Densities of states near the Fermi level of crystals that contain niobium

For 9 crystals that contain niobium, densities of states near the Fermi level were calculated with PBE using VASP. The results are given below. Mean atomic masses are obtained from the formulas, not from the calculations.

| crystal | structure | DOS within 0.2 eV of the Fermi level (states/eV per atom) | mean atomic mass (u) |
|---|---|---|---|
| TiNb2MoN4 | P-6m2 | 0.51 | 48.2 |
| TiTaNb2C3 | R3m | 0.52 | 64.4 |
| Nb2MoSi6 | Immm | 0.30 | 50.0 |
| TaNb4 | Fmmm | 1.49 | 110.5 |
| Nb4CN3 | Pmm2 | 0.39 | 53.2 |
| Nb4N5 | I4/m | 0.21 | 49.1 |
| ZrTi3NbN5 | I4mm | 0.41 | 39.8 |
| Ta3Nb2Ru3 | R-3m | 0.96 | 129.0 |
| Nb3Ir | Pm-3n | 0.66 | 117.7 |

On the whole, mean atomic mass follows density of states near the Fermi level. Entries with a higher density of states near the Fermi level mostly show a higher mean atomic mass. Compare TiNb2MoN4 (density of states near the Fermi level 0.51 states/eV per atom, mean atomic mass 48.2 u) with Nb2MoSi6 (density of states near the Fermi level 0.30 states/eV per atom, mean atomic mass 50.0 u). Here the crystal with the higher density of states near the Fermi level has the lower mean atomic mass.

The comparison of ZrTi3NbN5 with Nb4N5 gives a further deviation. Although the density of states near the Fermi level of ZrTi3NbN5 is higher (0.41 states/eV per atom against 0.21 states/eV per atom), the mean atomic mass of ZrTi3NbN5 is lower (39.8 u against 49.1 u). Mean density of states near the Fermi level: 0.99 states/eV per atom for the 3 crystals that contain tantalum, 0.41 states/eV per atom for the remaining crystals.